**Maximum gap near the Fermi level and maximum atomic spin moment calculated for germanium-doped crystals**

For 9 germanium-doped crystals, the maximum gap near the Fermi level and maximum atomic spin moment were calculated with HSE06 using VASP, and the results are collected in the table. Before these calculations, the structures were relaxed with r2SCAN.

```
crystal   crystal structure                             defect  max. gap near the Fermi level (eV)  max. spin moment of an atom (μB)
MnCN2                  R-3m         Ge-doped, cell of 32 atoms                               1.278                              4.54
CdSiAs2               I-42d         Ge-doped, cell of 32 atoms                               0.722                              0.25
MgSiP2                I-42d         Ge-doped, cell of 40 atoms                               1.098                              0.29
InS                       –  Ge-doped, sheet, cell of 36 atoms                               1.685                              0.12
YVO4               I4_1/amd         Ge-doped, cell of 36 atoms                               3.804                              0.20
Ba3Nb2O8               R-3m         Ge-doped, cell of 26 atoms                               5.183                              0.48
CdS                wurtzite         Ge-doped, cell of 48 atoms                               1.065                              0.54
PtS                P4_2/mmc         Ge-doped, cell of 32 atoms                               0.582                              0.27
MgAl2O4              spinel         Ge-doped, cell of 56 atoms                               4.253                              0.36
```

The values did not reveal any clear link between the maximum atomic spin moment and the maximum gap near the Fermi level. Ge-doped MnCN2 gave the largest maximum atomic spin moment of all the crystals listed (4.54 μB), and Ge-doped InS gave the smallest maximum atomic spin moment (0.12 μB).